Table of elastic constant C12 and volume per atom for crystals that contain calcium

This table lists elastic constant C12 and volume per atom for 10 crystals that contain calcium. All values were calculated with PET-OMat-S in UPET 0.3.1.

| crystal | structure | C12 (GPa) | volume per atom (Å³) |
|---|---|---|---|
| Ba3CaP2O | P4/mmm | 16 | 34.78 |
| CaTe | rock salt | 16 | 32.76 |
| CaMg2As2 | P-3m1 | 32 | 23.77 |
| SrCaS2 | P4/mmm | 37 | 25.71 |
| Ba2CaSi6 | P-3m1 | 42 | 24.23 |
| CaAl2S4 | spinel | 68 | 21.30 |
| CaCdPd2 | Heusler | 80 | 19.51 |
| CaPt2 | cubic Laves | 98 | 19.07 |
| CaAl2GeO6 | Fm-3m | 108 | 10.52 |
| CaZrPt6B | P4mm | 145 | 16.31 |

The elastic constants C12 mostly run against the volumes per atom. A crystal with a larger volume per atom usually has a lower elastic constant C12. Compare SrCaS2 with CaMg2As2. The volume per atom of SrCaS2, 25.71 Å³, is larger than the 23.77 Å³ of CaMg2As2. The elastic constant C12 of SrCaS2, 37 GPa, is higher than the 32 GPa of CaMg2As2. This goes against the tendency. The volume per atom ranges from 10.52 Å³ for CaAl2GeO6 to 34.78 Å³ for Ba3CaP2O.